Calculated work function and density of states near the Fermi level of films that contain lanthanum

This table holds 9 films that contain lanthanum. For each one it gives the work function and density of states near the Fermi level, as calculated with PBEsol in Quantum ESPRESSO 7.5.

| crystal | crystal structure | film | work function (eV) | DOS within 0.2 eV of the Fermi level (states/eV per atom) |
|---|---|---|---|---|
| LaB6(111) | Pm-3m | 9.5 Å | 4.150 | 0.083 |
| La5Zn2Al3Ge5(110) | – | 8 Å, Zn at the surface | 3.368 | 0.588 |
| La2Al6NiCu(100) | – | 8 Å, Ni at the surface | 3.904 | 0.688 |
| La2InNi2(100) | P4/mbm | 7.5 Å | 2.683 | 0.709 |
| CaLa2ScCd4(110) | – | 11 Å, Sc at the surface | 3.450 | 1.052 |
| La2MgCd(110) | – | 11 Å, Mg at the surface | 2.966 | 1.118 |
| BaSr2La(010) | – | 13 Å, La at the surface | 2.742 | 1.598 |
| SrLa(11-20) | – | 8 Å, Sr at the surface | 2.660 | 1.845 |
| Ca3La2(110) | – | 10 Å, La at the surface | 2.748 | 2.301 |

As a rule, the density of states near the Fermi level is lower where the work function is larger. The rule does not always hold. Among the departures from this tendency is La2MgCd(110). Its work function of 2.966 eV exceeds the 2.683 eV of La2InNi2(100), whereas its density of states near the Fermi level (1.118 states/eV per atom) is higher than the 0.709 states/eV per atom found for La2InNi2(100). Of all crystals here, LaB6(111) has the largest work function. Its value is 4.150 eV. The smallest work function belongs to SrLa(11-20), with 2.660 eV. The work function is almost equal for La2InNi2(100) (2.683 eV) and SrLa(11-20) (2.660 eV). The density of states near the Fermi level is not: 0.709 states/eV per atom for La2InNi2(100), 1.845 states/eV per atom for SrLa(11-20).